For 10 crystals of space group R-3m that contain nitrogen we have calculated the formation energy, lattice parameter a and shear modulus with PBEsol, using SIESTA, and the results are collected in the following table.

```
crystal	formation energy (eV/atom)	a (Å)	shear modulus (GPa)
KN3	-0.344	4.19	4.5
NaN3	-0.298	3.65	5.9
CdCN2	0.001	3.53	18.5
Li4IN	-0.870	3.86	24.4
Li4BrN	-0.998	3.72	29.4
YAlN2	-1.615	3.20	109.9
Sc2In3N5	-0.955	3.27	110.2
Y3Sc2N5	-2.183	3.33	135.0
MgGeN2	-0.638	2.99	152.3
ScAlN2	-1.884	3.04	168.0
```

The shear modulus is highest for ScAlN2, where it reaches 168.0 GPa, and lowest for KN3, where it comes to 4.5 GPa. The table suggests that the shear modulus generally runs against the lattice parameter a: crystals whose lattice parameter a is larger mostly have a shear modulus that is lower. Li4IN is one case that doesn't fit. Its lattice parameter a of 3.86 Å is larger than the 3.65 Å of NaN3. Its shear modulus of 24.4 GPa is higher than the 5.9 GPa of NaN3. We see the same kind of departure in Li4BrN and CdCN2. Of the two, Li4BrN has the larger lattice parameter a, with 3.72 Å against 3.53 Å for CdCN2, and yet the shear modulus of Li4BrN, 29.4 GPa, is higher than that of CdCN2, 18.5 GPa.